## Calculated degree of spin polarisation near the Fermi level and volume per atom across crystals of space group P2_1

We run GPAW with PBEsol on 7 crystals of space group P2_1 and report their calculated degree of spin polarisation near the Fermi level and volume per atom in the table.

```json
[
  {"crystal": "Fe2SiGe", "degree of spin polarisation (%)": 47, "volume per atom (Å³)": 11.59},
  {"crystal": "MnFeGe2", "degree of spin polarisation (%)": 60, "volume per atom (Å³)": 12.59},
  {"crystal": "Mn2SiGe", "degree of spin polarisation (%)": 43, "volume per atom (Å³)": 11.90},
  {"crystal": "FeMoSi2", "degree of spin polarisation (%)": 4, "volume per atom (Å³)": 12.64},
  {"crystal": "CrMoSi2", "degree of spin polarisation (%)": 5, "volume per atom (Å³)": 13.08},
  {"crystal": "InFe2Sb", "degree of spin polarisation (%)": 55, "volume per atom (Å³)": 15.72},
  {"crystal": "VMnSi2", "degree of spin polarisation (%)": 3, "volume per atom (Å³)": 12.11}
]
```

The volume per atom ranges from 11.59 Å³ for Fe2SiGe to 15.72 Å³ for InFe2Sb. Across the table, the volume per atom gives no clear guide to the degree of spin polarisation near the Fermi level.

Despite a similar volume per atom, 12.59 Å³ for MnFeGe2 and 12.64 Å³ for FeMoSi2, the two differ clearly in the degree of spin polarisation near the Fermi level: 60 % against 4 %. Averaged over the 3 crystals that contain germanium, the volume per atom comes to 12.03 Å³, against 13.39 Å³ for the rest.